### Films with (100) faces: density of states near the Fermi level and work function

Below are 11 films with (100) faces. For each, the table gives density of states near the Fermi level and work function as calculated with r2SCAN+SOC in the unnamed code. The crystal structures come from an earlier relaxation with PBEsol.

```
crystal,crystal structure,film,DOS within 0.2 eV of the Fermi level (states/eV per atom),work function (eV)
InSb(100),I-4m2,14.5 Å,0.4,4.3
TaMo2(100),Fmmm,4.8 Å,1.3,4.0
ThCu2Ge2(100),–,"8 Å, Cu at the surface",0.5,4.1
HfTiB2(100),Pmn2_1,9.4 Å,0.5,3.7
TiW(100),Cmmm,7.8 Å,1.2,3.8
GaPd2Sb(100),–,"7 Å, Sb at the surface",0.4,4.6
AuSn2Sb2(100),Aea2,13.1 Å,0.3,4.3
ZrTiSi2(100),Pmn2_1,3.7 Å,0.6,4.0
Sn4Pb(100),I-4m2,7.0 Å,0.3,4.2
W3Si4Ge2(100),C2/m,17.9 Å,0.2,4.7
HfVB2(100),Pmn2_1,9.2 Å,0.5,3.8
```

There is a tendency here. Crystals with a higher density of states near the Fermi level usually have a smaller work function. TaMo2(100) goes against this: its density of states near the Fermi level is higher than that of HfTiB2(100) (1.3 states/eV per atom against 0.5 states/eV per atom), yet its work function is larger (4.0 eV against 3.7 eV). TaMo2(100) has the highest density of states near the Fermi level in the table, 1.3 states/eV per atom. W3Si4Ge2(100) has the lowest density of states near the Fermi level, 0.2 states/eV per atom.